Computed gap between filled and empty levels, outward shift of the neighbours and defect formation energy for point defects in crystals that contain molybdenum

I computed the gap between filled and empty levels, outward shift of the neighbours and defect formation energy for 6 point defects in crystals that contain molybdenum with rVV10, using the unnamed code, and collect the results in the following table.

```
crystal	crystal structure	defect	gap between filled and empty levels (eV)	mean outward shift of neighbours (Å)	defect formation energy (eV)
W2Mo2TeS7	P3m1	Mo-on-W antisite (next to 6 S), cell of 36 atoms	0.03	0.003	-0.239
MoTeS	Cm	S vacancy (site 3 of 3), cell of 26 atoms	0.41	-0.013	3.370
WMo3S8	Imm2	S vacancy (site 4 of 4), cell of 23 atoms	0.37	-0.040	3.217
WMoSe4	Pmma	Se vacancy (next to 2 Mo and 1 W), cell of 23 atoms	0.35	-0.061	2.869
W3MoSe8	Imm2	Se vacancy (site 2 of 4), cell of 23 atoms	0.57	-0.089	2.909
WMo3Te7Se	P3m1	Te vacancy (site 7 of 7), cell of 35 atoms	0.34	-0.258	2.434
```

In most cases, the crystal with the higher defect formation energy also has the larger gap between filled and empty levels. Not every pair follows this. For the S vacancy in MoTeS the defect formation energy is 3.370 eV and for the Se vacancy in W3MoSe8 it is 2.909 eV, so the S vacancy in MoTeS has the higher defect formation energy, yet the gap between filled and empty levels of the S vacancy in MoTeS, 0.41 eV, is smaller than that of the Se vacancy in W3MoSe8, 0.57 eV. Among these crystals, the defect formation energy of the S vacancy in MoTeS is highest, at 3.370 eV, while that of the Mo-on-W antisite in W2Mo2TeS7 is lowest, at -0.239 eV. The mean defect formation energy is 1.855 eV among the 3 crystals that contain tellurium and 2.998 eV among the others. For the Se vacancy in WMoSe4 the defect formation energy is 2.869 eV, for the Se vacancy in W3MoSe8 it is 2.909 eV, nearly the same value. The gap between filled and empty levels, in contrast, is 0.35 eV for the Se vacancy in WMoSe4 and 0.57 eV for the Se vacancy in W3MoSe8.

For these neutral defects, the energies assume that atoms are exchanged with the pure elements.